Mean nearest-neighbour distance, density and density of states near the Fermi level in crystals of four elements, calculated values

The mean nearest-neighbour distance, density and density of states near the Fermi level shown for these 7 crystals of four elements come from r2SCAN calculations run in GPAW.

```
crystal     structure  mean nearest-neighbour distance (Å)  density (g/cm³)  DOS within 0.2 eV of the Fermi level (states/eV per atom)
TiVCN             R3m                               2.0870              5.6                                                      0.417
Ba2TiTaO6      P4/mmm                               2.1743              7.4                                                      0.238
HfTaWC3          I4mm                               2.2195             14.2                                                      0.316
HfTaCo4Ge4       Cmmm                               2.3975             10.6                                                      0.499
ZrTiW2Si4        Pmm2                               2.5808              8.2                                                      0.414
AlCuAgPt         Pmmm                               2.6439             11.3                                                      0.341
TiIr3Ru3Mo       P4mm                               2.6904             14.9                                                      0.793
```

A larger mean nearest-neighbour distance mostly goes with a higher density. ZrTiW2Si4 runs against this: its mean nearest-neighbour distance is larger than that of HfTaWC3 (2.5808 Å against 2.2195 Å), yet its density is lower (8.2 g/cm³ against 14.2 g/cm³). Averaged over the 4 crystals that contain titanium, the density is 9.0 g/cm³, against 12.0 g/cm³ for the rest. The density ranges from 5.6 g/cm³ for TiVCN to 14.9 g/cm³ for TiIr3Ru3Mo.